The maximum atomic spin moments shown here for 12 crystals that contain cobalt come from WC calculations run in FLEUR. The crystal structures were relaxed with PBEsol before these calculations. The mean atomic mass is taken from the formula rather than from the calculations.

\begin{tabular}{lrrr}
\hline
crystal & structure & max. spin moment of an atom (μB) & mean atomic mass (u) \\
\hline
HfCo2 & cubic Laves & 0.0 & 99 \\
FeCoNiPt & Pmmm & 2.9 & 92 \\
FeCo2Sn3 & Cmmm & 1.5 & 88 \\
CeCoSi & P4/nmm & 0.0 & 76 \\
GdCo4Ni & Cmmm & 6.8 & 75 \\
Co7Ru & P4/mmm & 1.7 & 64 \\
FeCo6 & R-3 & 2.5 & 58 \\
Fe7Co5Ni2 & P2/m & 2.7 & 57 \\
Fe3CoNi2 & P3m1 & 2.1 & 57 \\
Fe5Co3 & Im-3m & 2.7 & 57 \\
TiCo3N & Pm-3m & 0.8 & 48 \\
FeCoB2 & Amm2 & 0.8 & 34 \\
\hline
\end{tabular}

- There is no clear connection between the mean atomic mass and the maximum atomic spin moment for these crystals.
- On average, the maximum atomic spin moment is 3.6 μB for the 4 crystals that contain nickel and 1.2 μB for the rest.
- Compare CeCoSi and GdCo4Ni: almost the same mean atomic mass, at 76 u and 75 u, but a maximum atomic spin moment of 0.0 μB against 6.8 μB.